The following table gives the minimum direct gaps for 6 crystals of space group Ibam. These values come from HSE06@PBE calculations carried out in GPAW. All structures used here were relaxed beforehand with PBE+D3(BJ). The mean atomic mass follows from the formula alone and does not depend on the calculations.

| crystal | minimum direct gap (eV) | mean atomic mass (u) |
|---|---|---|
| BeI2 | 4.8 | 87.60 |
| GeSe2 | 1.7 | 76.86 |
| BeBr2 | 6.6 | 56.27 |
| SiSe2 | 2.7 | 62.01 |
| BeCl2 | 8.1 | 26.64 |
| SnSe2 | 2.1 | 92.22 |

Where the mean atomic mass is higher, the minimum direct gap is usually smaller. BeI2 departs from this trend. Its mean atomic mass is higher than that of GeSe2 (87.60 u against 76.86 u), yet its minimum direct gap is larger (4.8 eV against 1.7 eV). In the series BeCl2 8.1 eV, BeBr2 6.6 eV, BeI2 4.8 eV, the minimum direct gap falls at each step down the group. The mean minimum direct gap is 2.2 eV among the 3 crystals that contain selenium and 6.5 eV among the rest.